Computed values for crystals of space group R-3 that contain germanium: band gap, density and volume per atom

This table covers 9 crystals of space group R-3 that contain germanium. For each, the band gap, density and volume per atom were computed with PBE. VASP was used.

```
crystal,band gap (eV),density (g/cm³),volume per atom (Å³)
GePbB2O6,3.577,5.77,11.43
MnGeO3,0.929,5.38,10.84
GeSn3O8,0.566,7.08,10.89
ZnGeCl6,1.431,3.21,22.70
Ge,0.000,5.59,21.58
FeNiGe2O6,0.000,5.24,11.27
TiGeO3,1.464,3.57,15.67
Li2WGeO6,2.643,6.19,9.83
ZnIn2GeO6,1.153,6.63,11.62
```

A close pair in volume per atom is formed by GePbB2O6 and FeNiGe2O6, with 11.43 Å³ and 11.27 Å³. In band gap they are clearly apart: 3.577 eV and 0.000 eV. Between volume per atom and band gap, no clear connection appears in this table.

PBE usually gives volumes slightly larger than measured. Densities are therefore slightly too low.